Crystals of three elements: calculated effective hole mass and bulk modulus

This table holds calculated values, not measured ones: the effective hole mass and bulk modulus of 7 crystals of three elements, obtained with SCAN in VASP 6.6.1.

| crystal | structure | hole mass (mₑ) | bulk modulus (GPa) |
|---|---|---|---|
| Ba3SeS2 | P-6m2 | 1.88 | 43.13 |
| Ca4TeS3 | Pm-3m | 0.43 | 52.89 |
| ZrSnO3 | cubic perovskite | 0.42 | 172.09 |
| ZrPtGe | half-Heusler | 0.36 | 171.04 |
| NaLi2As | Heusler | 0.32 | 34.06 |
| Al4As3P | P-43m | 0.28 | 78.40 |
| Al4Sb3As | I-42m | 0.20 | 60.54 |

Of all the crystals here, Ba3SeS2 has the largest effective hole mass (1.88 mₑ), while Al4Sb3As has the smallest (0.20 mₑ). As far as this table goes, the effective hole mass does not follow the bulk modulus in any recognisable way. Of the crystals in the table, 3 contain arsenic. Their mean effective hole mass is 0.27 mₑ, while the others average 0.77 mₑ.